# Mean nearest-neighbour distance and density of crystals that contain bismuth

The mean nearest-neighbour distance and density below are computed values. We got them with PBE in VASP, for 12 crystals that contain bismuth. One column doesn't come from the calculations: the mean atomic mass. You get that from the formula. With PBE, volumes are usually slightly too large. That makes the densities slightly too low.

```json
[
  {"crystal": "SrHgBi (P6_3/mmc)", "mean nearest-neighbour distance (Å)": 3.2739, "mean atomic mass (u)": 166, "density (g/cm³)": 8.3},
  {"crystal": "CuAg5Bi2 (Pmm2)", "mean nearest-neighbour distance (Å)": 2.8651, "mean atomic mass (u)": 128, "density (g/cm³)": 10.3},
  {"crystal": "Hf6CoBi2 (P-62m)", "mean nearest-neighbour distance (Å)": 2.8337, "mean atomic mass (u)": 172, "density (g/cm³)": 13.3},
  {"crystal": "GeBi2Te3S (Imm2)", "mean nearest-neighbour distance (Å)": 2.7844, "mean atomic mass (u)": 129, "density (g/cm³)": 6.5},
  {"crystal": "Li2BiSbS4 (Pmma)", "mean nearest-neighbour distance (Å)": 2.6891, "mean atomic mass (u)": 59, "density (g/cm³)": 4.7},
  {"crystal": "Al2Ga4Bi3P3 (P-4m2)", "mean nearest-neighbour distance (Å)": 2.5262, "mean atomic mass (u)": 88, "density (g/cm³)": 5.5},
  {"crystal": "KBiP2Se6 (P2_1)", "mean nearest-neighbour distance (Å)": 2.3929, "mean atomic mass (u)": 78, "density (g/cm³)": 4.4},
  {"crystal": "KHf2BiO6 (Fm-3m)", "mean nearest-neighbour distance (Å)": 2.2353, "mean atomic mass (u)": 70, "density (g/cm³)": 8.3},
  {"crystal": "BaNaTiBiO6 (F-43m)", "mean nearest-neighbour distance (Å)": 2.1770, "mean atomic mass (u)": 51, "density (g/cm³)": 6.2},
  {"crystal": "Ba2NbBiO6 (Amm2)", "mean nearest-neighbour distance (Å)": 2.1628, "mean atomic mass (u)": 67, "density (g/cm³)": 6.4},
  {"crystal": "NaHf2BiO6 (P4mm)", "mean nearest-neighbour distance (Å)": 2.1168, "mean atomic mass (u)": 68, "density (g/cm³)": 8.0},
  {"crystal": "NaRu2BiO6 (R3)", "mean nearest-neighbour distance (Å)": 2.0684, "mean atomic mass (u)": 53, "density (g/cm³)": 7.3}
]
```

Put the mean nearest-neighbour distance next to the mean atomic mass. Mostly, when one goes up, so does the other. But look at Li2BiSbS4 and KHf2BiO6. Li2BiSbS4 has the larger mean nearest-neighbour distance, 2.6891 Å against 2.2353 Å. Yet its mean atomic mass is lower: 59 u against 70 u.